**Calculated formation energy and volume per atom of crystals of space group Cm**

We ran PET-OMAD-S calculations in UPET 0.3.1 on 15 crystals of space group Cm and collected their formation energy and volume per atom in the table below. Keep in mind that the mean atomic mass is fixed by the formula and is not an output of the calculations.

| crystal | formation energy (eV/atom) | mean atomic mass (u) | volume per atom (Å³) |
|---|---|---|---|
| Y3Al3Ga2N8 | -1.07 | 37 | 10.91 |
| Si3SnC4 | 0.72 | 31 | 11.61 |
| Y2ScAlGaN5 | -1.31 | 39 | 11.70 |
| Al3Ga3PN5 | -0.79 | 33 | 12.26 |
| Mg2Be4P3N | -0.51 | 19 | 12.63 |
| TaVWP3 | -0.82 | 85 | 14.24 |
| Ga2PN | -0.28 | 46 | 15.36 |
| AlGa2P3 | -0.46 | 43 | 20.23 |
| KLiAg6Se4 | -0.33 | 84 | 22.54 |
| AlIn2BAs4 | -0.02 | 71 | 22.75 |
| Zn4TeSe2S | -0.61 | 72 | 22.87 |
| Zn2Cd2HgSe3S2 | -0.56 | 86 | 24.32 |
| Sc2Sb2Te5Se | -0.69 | 105 | 29.62 |
| Ge2BiSbTe5 | -0.09 | 124 | 30.56 |
| Pb2Bi2Te5 | -0.23 | 163 | 34.80 |

No crystal in the table has a volume per atom above that of Pb2Bi2Te5 (34.80 Å³) or below that of Y3Al3Ga2N8 (10.91 Å³). The volume per atom and the mean atomic mass mostly rise together here, with a few crystals out of step. An exception to watch for is Mg2Be4P3N. Its volume per atom of 12.63 Å³ is above the 10.91 Å³ of Y3Al3Ga2N8, and still its mean atomic mass (19 u) is lower than that of Y3Al3Ga2N8 (37 u). If we take only the 4 crystals that contain tellurium, the volume per atom averages 29.46 Å³. Over the remaining crystals it averages 16.23 Å³.